## The mean nearest-neighbour distance, band gap and surface energy of films with (110) faces

For 9 films with (110) faces I calculated the mean nearest-neighbour distance, band gap and surface energy with LDA, running the calculations in CP2K. The results are in the table that follows.

| crystal | crystal structure | film | mean nearest-neighbour distance (Å) | band gap (eV) | surface energy (J/m²) |
|---|---|---|---|---|---|
| ZnTe(110) | zinc blende | 12.8 Å | 2.578 | 1.794 | 0.419 |
| GaP(110) | zinc blende | 7.7 Å | 2.316 | 1.074 | 1.001 |
| TiO2(110) | rutile | 16.2 Å | 1.875 | 1.602 | 0.967 |
| TiAg(110) | P4/nmm | 8.1 Å | 2.746 | 0.000 | 1.985 |
| Cd2SeS(110) | P4/mmm | 13.8 Å | 2.690 | 0.000 | 0.430 |
| CdSe(110) | zinc blende | 6.5 Å | 2.577 | 1.446 | 0.458 |
| ZnO(110) | zinc blende | 6.4 Å | 1.885 | 1.373 | 1.222 |
| SnSe(110) | rock salt | 6.3 Å | 2.870 | 0.000 | 0.640 |
| ZrO2(110) | I4_1/amd | 7.1 Å | 1.982 | 3.208 | 1.915 |

Of the crystals in the table, 3 contain oxygen. Their mean band gap is 2.061 eV, while the others average 0.719 eV. Crystals with a larger band gap mostly have a smaller mean nearest-neighbour distance. The tendency does not hold for ZnTe(110) and ZnO(110). The band gap of ZnTe(110) is 1.794 eV and that of ZnO(110) is 1.373 eV, but the mean nearest-neighbour distance of ZnTe(110), 2.578 Å, is larger than the 1.885 Å of ZnO(110).